## Calculated work function and surface energy of films with (10-10) faces

This table gives calculated values of the work function and surface energy for 12 films with (10-10) faces, with every calculation done in the unnamed code at the r2SCAN level.

| crystal | crystal structure | film | work function (eV) | surface energy (J/m²) |
|---|---|---|---|---|
| YGaPt2(10-10) | P6_3/mmc | 11.3 Å | 3.667 | 1.839 |
| TiS(10-10) | NiAs type | 8.5 Å | 3.891 | 1.194 |
| Ti3Al2Mo(10-10) | P-3m1 | 15.4 Å | 3.984 | 2.418 |
| TaNb5N6(10-10) | P-62m | 13.3 Å | 4.121 | 3.195 |
| Zr2AlC(10-10) | P6_3/mmc | 5.7 Å | 4.144 | 2.172 |
| Nb2Al3Cu(10-10) | P6_3/mmc | 13.3 Å | 4.192 | 2.253 |
| Ti3Sn(10-10) | P6_3/mmc | 10.1 Å | 4.340 | 1.665 |
| MnInCu4(10-10) | P6_3mc | 12.7 Å | 4.402 | 1.426 |
| ZrTa2C3(10-10) | P-3m1 | 5.5 Å | 4.575 | 3.791 |
| MoN(10-10) | P6_3/mmc | 9.9 Å | 4.793 | 2.151 |
| VP(10-10) | NiAs type | 13.4 Å | 4.854 | 1.753 |
| GaCuO2(10-10) | R-3m | 6.9 Å | 5.723 | 1.950 |

The two ends of the range of work function are GaCuO2(10-10), with the largest work function of 5.723 eV, and YGaPt2(10-10), with the smallest work function of 3.667 eV. For these crystals, the work function and the surface energy vary without any clear connection to each other. The mean work function of the other crystals is 4.263 eV, while the 3 that contain copper reach a mean of 4.772 eV.